The table below lists the density, volume per atom and minimum direct gap of 13 crystals of space group P2/m, calculated with rVV10 in the unnamed plane-wave code.

```
crystal     density (g/cm³)  volume per atom (Å³)  minimum direct gap (eV)
SiSeS                  3.75                20.527                    0.693
ZrSeS                  4.55                24.629                    0.639
GeSnI2Br2              4.72                35.434                    1.576
SnSeS                  5.02                25.343                    0.659
GePbI2Br2              5.33                36.008                    1.758
ZrPtS4                 5.43                21.120                    0.834
As4Te4SeS              5.59                27.381                    0.356
PtSnS4                 5.74                21.302                    1.087
TiPtSe2S2              6.03                21.351                    0.393
PtGeSe2S2              6.34                21.391                    0.241
HfPtS4                 6.59                21.083                    0.903
HfPtSe2S2              7.20                22.892                    0.693
Pt3SnSe4S4             7.34                21.647                    0.576
```

The density did not follow the volume per atom in any evident way. Each density was computed from the mean atomic mass (u) and the volume per atom (Å³). Their ratio, multiplied by 1.6605, gave the density in g/cm³.